# Crystals that contain magnesium: effective electron mass and band gap

For 15 crystals that contain magnesium we calculated the effective electron mass and band gap with r2SCAN in the unnamed plane-wave code, and the table collects those values.

| crystal | structure | electron mass (mₑ) | band gap (eV) |
|---|---|---|---|
| MgZnCd2S4 | Pmmm | 0.23 | 0.749 |
| Mg2ZnCdO4 | P4/mmm | 0.24 | 0.892 |
| MgZn3Te2Se2 | P3m1 | 0.14 | 0.982 |
| Mg6As3P | R-3m | 0.30 | 1.083 |
| MgCd4Te4S | Cm | 0.13 | 1.353 |
| Mg2Cd2HgSe5 | C2 | 0.15 | 1.478 |
| Mg2ZnCdO4 | Pmm2 | 0.28 | 1.960 |
| MgZn2Se3 | Pmm2 | 0.16 | 2.211 |
| SrMgC4 | Cmmm | 0.50 | 2.309 |
| MgHfO3 | I4/mcm | 0.35 | 2.753 |
| Mg2TiSnO6 | Pmm2 | 0.49 | 2.965 |
| La4MgS6O | P6_3mc | 2.76 | 3.175 |
| Mg2AlInO5 | P6_3/mmc | 0.35 | 3.269 |
| Sr2MgWO6 | I4/m | 1.22 | 3.453 |
| YMgScO4 | Aem2 | 1.15 | 4.164 |

Among these crystals, YMgScO4 has the largest band gap, 4.164 eV, while MgZnCd2S4 has the smallest, 0.749 eV. If you sort by band gap, you'll see that the effective electron mass mostly goes up along with it, so a larger band gap tends to come with a larger effective electron mass.

If you compare MgCd4Te4S with MgZnCd2S4, it goes against the trend. MgCd4Te4S has the larger band gap (1.353 eV against 0.749 eV), and still its effective electron mass (0.13 mₑ) is smaller than that of MgZnCd2S4 (0.23 mₑ). For the band gap, the 8 crystals that contain oxygen give a mean of 2.829 eV, and all the others a mean of 1.452 eV.